**Change in volume per atom and density of states near the Fermi level across antimony-doped crystals, computed values**

The values in the table are computed ones: the change in volume per atom and density of states near the Fermi level of 8 antimony-doped crystals, from PBEsol runs in VASP.

```
crystal,crystal structure,defect,change in volume (%),DOS within 0.4 eV of the Fermi level (states/eV per atom)
La2BiO2,I4/mmm,"Sb-doped, cell of 25 atoms",-0.6,0.2
Ag5Pb2O6,P-31m,"Sb-doped, cell of 26 atoms",-0.4,0.1
GaInSe2,P4/mmm,"Sb-doped, cell of 32 atoms",0.7,0.4
NbSiC2,P3m1,"Sb-doped, cell of 32 atoms",1.0,0.4
Si7Ge,R-3m,"Sb-doped, cell of 32 atoms",2.3,0.5
SiSn,R-3m,"Sb-doped, cell of 28 atoms",2.4,0.3
Cu2GeO4,I4_1/amd,"Sb-doped, cell of 28 atoms",2.8,0.5
ZrCo2Si2,I4/mmm,"Sb-doped, cell of 25 atoms",3.1,0.6
```

The density of states near the Fermi level spans the range from 0.1 states/eV per atom for Sb-doped Ag5Pb2O6 to 0.6 states/eV per atom for Sb-doped ZrCo2Si2. A larger change in volume per atom is usually found in the crystals with a higher density of states near the Fermi level, although not in every case.

The tendency does not hold for Sb-doped GaInSe2 and Sb-doped SiSn. The density of states near the Fermi level of Sb-doped GaInSe2 is higher, 0.4 states/eV per atom compared with 0.3 states/eV per atom, but its change in volume per atom, 0.7 %, is smaller than that of Sb-doped SiSn, 2.4 %. Of the crystals in the table, 3 contain oxygen. Their mean density of states near the Fermi level is 0.3 states/eV per atom, while the others have a mean of 0.4 states/eV per atom.